Calculated elastic constant C11 and density of states near the Fermi level of crystals of space group I4/mmm that contain gold

For 9 crystals of space group I4/mmm that contain gold, the elastic constant C11 and density of states near the Fermi level were calculated with PBEsol, using Quantum ESPRESSO, and are given below.

```
crystal  C11 (GPa)  DOS within 0.2 eV of the Fermi level (states/eV per atom)
InAu2          118                                                        0.3
AgAuSn         121                                                        0.3
YAu2           142                                                        0.4
CuAuSn         144                                                        0.3
AuPdSn         156                                                        0.4
ScAu2          168                                                        0.4
ZrAu2          180                                                        0.5
HfAu2          192                                                        0.5
Hf2Au          228                                                        0.4
```

No crystal in the table had an elastic constant C11 above that of Hf2Au, which was 228 GPa, or below that of InAu2, which was 118 GPa. Crystals with a higher elastic constant C11 mostly had a higher density of states near the Fermi level as well.

The tendency did not hold for Hf2Au and ZrAu2. Hf2Au had an elastic constant C11 of 228 GPa and a density of states near the Fermi level of 0.4 states/eV per atom, while ZrAu2 had 180 GPa and 0.5 states/eV per atom, so the higher elastic constant C11 came with the lower density of states near the Fermi level. Of the crystals in the table, 3 contain tin. Their elastic constant C11 averaged 140 GPa, whereas the others averaged 171 GPa.